For this exercise we calculated the mean nearest-neighbour distance and formation energy of 14 crystals that contain molybdenum with PBE, using Quantum ESPRESSO 7.5, and collected the results in the table. The mean atomic mass in the table is not a result of the calculations. It follows from the formula alone.

| crystal | mean nearest-neighbour distance (Å) | mean atomic mass (u) | formation energy (eV/atom) |
|---|---|---|---|
| RbIn2MoF6 (Fm-3m) | 2.3726 | 52.50 | -2.07 |
| TiIn2MoO6 (P4/mmm) | 2.1141 | 46.95 | -1.78 |
| TiMoN2 (P-6) | 2.0127 | 42.96 | -0.94 |
| NbMo3N4 (P-6m2) | 2.1869 | 54.60 | -0.57 |
| ZrMoSi4 (P2) | 2.5783 | 49.92 | -0.48 |
| Mo2N (P6_3/mmc) | 2.1689 | 68.64 | -0.30 |
| CoNiMoSi6 (I4mm) | 2.3415 | 42.45 | -0.28 |
| TaMo3Si4Ge4 (I4mm) | 2.6598 | 72.64 | -0.27 |
| VMoSi2 (Cmmm) | 2.4829 | 50.77 | -0.16 |
| NbWMo (P-3m1) | 2.7744 | 124.23 | -0.07 |
| NbWMo6 (Pmmm) | 2.7429 | 106.56 | -0.05 |
| RuMo (WC type) | 2.7394 | 98.51 | 0.07 |
| Al2Mo (antifluorite) | 2.6360 | 49.97 | 0.44 |
| RhMo2 (fluorite) | 2.5902 | 98.27 | 0.76 |

Of the crystals in the table, NbWMo has the largest mean nearest-neighbour distance, 2.7744 Å, and TiMoN2 has the smallest, 2.0127 Å. In most cases, the crystal with the larger mean nearest-neighbour distance also has the higher mean atomic mass.

A counterexample is found in ZrMoSi4 and Mo2N: 2.5783 Å against 2.1689 Å in mean nearest-neighbour distance, so ZrMoSi4 has the larger mean nearest-neighbour distance, but 49.92 u against 68.64 u in mean atomic mass, so its mean atomic mass is lower. One more exception: the mean nearest-neighbour distance is larger for Al2Mo (2.6360 Å) than for NbMo3N4 (2.1869 Å), but the mean atomic mass of Al2Mo, 49.97 u, is lower than the 54.60 u found for NbMo3N4.